### Data on minimum direct gaps for crystals of three elements

Using Elk with LDA, we calculated the minimum direct gaps of 13 crystals of three elements, and the results are collected in the table. All crystal structures had been relaxed with PBEsol before these calculations. Unlike the other columns, the mean atomic mass comes directly from the formula, not from calculation.

```
crystal            minimum direct gap (eV)  mean atomic mass (u)
Sc3GaN4 (Cmmm)                        0.38                 32.58
KNaTe (P4/nmm)                        1.83                 63.23
CdZnS2 (R3m)                          1.14                 60.48
PbClF (P4/nmm)                        3.24                 87.22
AlAgO2 (P6_3/mmc)                     2.64                 41.71
GaAlP2 (P3m1)                         1.48                 39.66
ZrHfO4 (P-4m2)                        4.27                 55.62
Cs2TeCl6 (Fm-3m)                      2.71                 67.35
BaMg2Bi2 (P-3m1)                      0.54                120.78
MgZn3S4 (P3m1)                        2.14                 43.59
LaAlO3 (P3m1)                         2.64                 42.78
LiAuCl2 (P4/mmm)                      0.48                 68.70
Ca2PCl (R-3m)                         1.56                 36.65
```

In this set, knowing the mean atomic mass of a crystal says little about its minimum direct gap. At 4.27 eV, the minimum direct gap of ZrHfO4 is the largest listed. Sc3GaN4 sits at the other end with 0.38 eV.